### Calculated ionisation energy, band gap and surface energy of films with (100) faces

This exercise uses 16 films with (100) faces. Their ionisation energy, band gap and surface energy come from calculations with r2SCAN+D3(BJ)-ATM in the unnamed plane-wave code.

```
crystal          crystal structure    film  ionisation energy (eV)  band gap (eV)  surface energy (J/m²)
ScHfTaO6(100)               P4_2nm   7.2 Å                   7.939           3.86                  1.529
SrCl2(100)                    Pnnm   9.9 Å                   7.747           5.76                  0.362
BiVO4(100)                I4_1/amd   3.7 Å                   7.723           3.68                  0.509
MgH2(100)                   rutile  20.1 Å                   6.382           3.89                  0.754
BaZrO3(100)                 I4/mcm   9.0 Å                   6.124           4.08                  1.488
SrAlGaSe4(100)              P4/nbm   3.8 Å                   6.021           2.91                  0.355
ZnAlNO(100)                 Pca2_1   8.2 Å                   5.712           2.25                  1.871
SrTiO3(100)                 I4/mcm   5.6 Å                   5.701           3.55                  1.240
Ag3AsS4(100)                Pmn2_1   3.9 Å                   5.627           1.72                  0.550
AlGa2As3(100)                 Imm2   4.0 Å                   5.601           2.00                  0.716
Ag2S3(100)                    Fdd2  12.0 Å                   5.583           1.18                  0.588
Ga2InAs3(100)                 Imm2   6.1 Å                   5.186           0.60                  0.794
Al2GaInN4(100)                 I-4   6.8 Å                   5.059           0.44                  3.057
In2AgAsSe2(100)              I-4m2   4.3 Å                   4.754           0.59                  0.469
Ba2ZrO4(100)                I4/mmm   4.2 Å                   3.973           3.25                  0.902
SrCu2S2(100)                I4/mmm  11.2 Å                   3.846           0.57                  1.098
```

There is a trend. A higher ionisation energy tends to go with a larger band gap. Ag3AsS4(100) has a higher ionisation energy than Ba2ZrO4(100) (5.627 eV against 3.973 eV). Yet its band gap is smaller: 1.72 eV against 3.25 eV. ScHfTaO6(100) and BaZrO3(100) give a second exception. ScHfTaO6(100) has the higher ionisation energy, 7.939 eV against 6.124 eV. Yet its band gap is smaller, at 3.86 eV against 4.08 eV for BaZrO3(100). The ionisation energy ranges from 3.846 eV for SrCu2S2(100) to 7.939 eV for ScHfTaO6(100).